Table of mean nearest-neighbour distance and density for crystals that contain selenium

I calculated the mean nearest-neighbour distance and density of 12 crystals that contain selenium with PET-OMAD-S+D3(BJ) in UPET, and the table below lists the results. Unlike the other columns, the mean atomic mass needs no calculation, since the formula fixes it.

| crystal | structure | mean nearest-neighbour distance (Å) | mean atomic mass (u) | density (g/cm³) |
|---|---|---|---|---|
| ZnSe | zinc blende | 2.414 | 72 | 5.532 |
| MgZn3Cd2Se6 | P31m | 2.459 | 77 | 5.292 |
| Zn2TeSe | P-4m2 | 2.476 | 84 | 5.771 |
| ZnCd2Se3 | I-4m2 | 2.517 | 88 | 5.771 |
| CdCu2SnSe4 | I-42m | 2.418 | 84 | 6.041 |
| Hg5Te2Se2S | R3m | 2.638 | 145 | 8.214 |
| Cu2Se | Pn-3m | 2.201 | 69 | 5.212 |
| ZnIn2Se4 | I-4 | 2.481 | 87 | 5.766 |
| Mo2Se3S | P3m1 | 2.461 | 77 | 7.072 |
| ZrSiSe | P4/nmm | 2.640 | 66 | 6.359 |
| Be4TeSe3 | P-43m | 2.237 | 50 | 4.735 |
| MoTeSe | P6_3mc | 2.572 | 101 | 8.129 |

As a rule, a higher density goes with a larger mean nearest-neighbour distance in this table. CdCu2SnSe4 does not fit this: its density is higher than that of ZnIn2Se4 (6.041 g/cm³ against 5.766 g/cm³), yet its mean nearest-neighbour distance is smaller (2.418 Å against 2.481 Å). In this set the density is lowest for Be4TeSe3 (4.735 g/cm³) and highest for Hg5Te2Se2S (8.214 g/cm³). These results say nothing about whether each crystal can actually be made, and some exist only on paper.